A table of maximum gap near the Fermi level and defect formation energy for point defects in crystals that contain selenium

The table below lists maximum gap near the Fermi level and defect formation energy for 14 point defects in crystals that contain selenium. All values were calculated with PBE+D3(BJ) in VASP 6.6.1.

```
crystal	crystal structure	defect	max. gap near the Fermi level (eV)	defect formation energy (eV)
Sb2SeSI2	Pmn2_1	Li interstitial, cell of 25 atoms	1.363	-0.81
Ga4SeS3	Imm2	S-on-Se antisite, cell of 32 atoms	1.355	-0.35
ZnSnSe2	R3m	Zn-on-Sn antisite, cell of 28 atoms	0.622	0.19
Ga7InSe8	P3m1	In-on-Ga antisite (site 7 of 7), cell of 48 atoms	0.639	0.24
Al2SeS	P-6m2	Se-on-S antisite, cell of 32 atoms	1.151	0.51
Hf3Se2S4	P3m1	Se-on-S antisite (site 3 of 4), cell of 36 atoms	0.398	0.57
ZrSn3Se5S3	Pm	Se interstitial, cell of 25 atoms	0.458	0.74
GaSe	P6_3/mmc	Ga vacancy, cell of 31 atoms	0.589	1.36
Ga4TeSeS2	P3m1	H interstitial, cell of 33 atoms	0.249	1.71
HfSe2	CdI2 type	Hf vacancy, −0.5% biaxial strain in the (0001) plane, cell of 26 atoms	0.450	2.12
W4TeSe7	P3m1	Se interstitial, cell of 37 atoms	0.593	2.21
Ga2In2TeSe3	P3m1	Se vacancy (site 1 of 3), cell of 31 atoms	0.217	2.25
W2Se3S	C2/m	Se vacancy (site 3 of 3), cell of 23 atoms	0.424	3.01
W3MoSeS7	P3m1	S vacancy (site 4 of 7), cell of 47 atoms	0.405	3.53
```

- Among these crystals, the Li interstitial in Sb2SeSI2 has the largest maximum gap near the Fermi level (1.363 eV) and the Se vacancy in Ga2In2TeSe3 the smallest (0.217 eV).
- Crystals with a larger maximum gap near the Fermi level tend to have a lower defect formation energy.
- The Se interstitial in W4TeSe7 and the Se-on-S antisite in Hf3Se2S4 go against this trend: the Se interstitial in W4TeSe7 has the larger maximum gap near the Fermi level of the two (0.593 eV against 0.398 eV), yet its defect formation energy is higher (2.21 eV against 0.57 eV).
- On average, the maximum gap near the Fermi level is 0.353 eV for the 3 crystals that contain tellurium and 0.714 eV for the others.
- For the Se-on-S antisite in Hf3Se2S4 and the S vacancy in W3MoSeS7, the maximum gap near the Fermi level is almost the same (0.398 eV and 0.405 eV), while the defect formation energy differs markedly (0.57 eV and 3.53 eV).

The defects are neutral, and their energies refer to atoms exchanged with the pure elements.